## Mean nearest-neighbour distance, minimum direct gap and formation energy of crystals of three elements

Here are the mean nearest-neighbour distance, minimum direct gap and formation energy for 14 crystals of three elements. All values were calculated with LDA, using the unnamed code.

<table>
<tr><th>crystal</th><th>mean nearest-neighbour distance (Å)</th><th>minimum direct gap (eV)</th><th>formation energy (eV/atom)</th></tr>
<tr><td>TaNbO5 (Pmc2_1)</td><td>1.84</td><td>2.74</td><td>-2.93</td></tr>
<tr><td>Zr3TiO8 (P4/mmm)</td><td>2.14</td><td>1.51</td><td>-3.61</td></tr>
<tr><td>Zr3HfSe8 (P-4m2)</td><td>2.65</td><td>0.20</td><td>-1.10</td></tr>
<tr><td>CaSnF6 (Fm-3m)</td><td>1.99</td><td>5.75</td><td>-3.25</td></tr>
<tr><td>ZrHfO4 (I-4m2)</td><td>2.04</td><td>4.26</td><td>-3.77</td></tr>
<tr><td>YScO3 (R-3c)</td><td>2.00</td><td>3.43</td><td>-3.62</td></tr>
<tr><td>Al2AsP (P-4m2)</td><td>2.38</td><td>1.32</td><td>-0.53</td></tr>
<tr><td>LiInO2 (P6_3/mmc)</td><td>1.85</td><td>1.97</td><td>-1.88</td></tr>
<tr><td>ZrHfO4 (I4_1/a)</td><td>2.05</td><td>4.19</td><td>-3.82</td></tr>
<tr><td>ZrTi3O8 (Cmmm)</td><td>1.95</td><td>2.10</td><td>-3.46</td></tr>
<tr><td>Be5CdO6 (Cm)</td><td>1.64</td><td>2.55</td><td>-2.62</td></tr>
<tr><td>BiPS4 (I-4)</td><td>2.18</td><td>1.19</td><td>-0.32</td></tr>
<tr><td>Ga2BP3 (Cc)</td><td>2.08</td><td>1.37</td><td>-0.33</td></tr>
<tr><td>LiNbO2 (P6_3/mmc)</td><td>2.08</td><td>1.67</td><td>-2.75</td></tr>
</table>

CaSnF6 has the largest minimum direct gap in the table, 5.75 eV, and Zr3HfSe8 the smallest, 0.20 eV. There is a general tendency for the minimum direct gap to fall as the formation energy rises, though not in every case. Compare Be5CdO6 and Zr3TiO8: the formation energy is higher for Be5CdO6 (-2.62 eV/atom, against -3.61 eV/atom), but the minimum direct gap is larger (2.55 eV, against 1.51 eV). On average, the minimum direct gap is 1.29 eV for the 3 crystals that contain phosphorus and 2.76 eV for the remaining ones.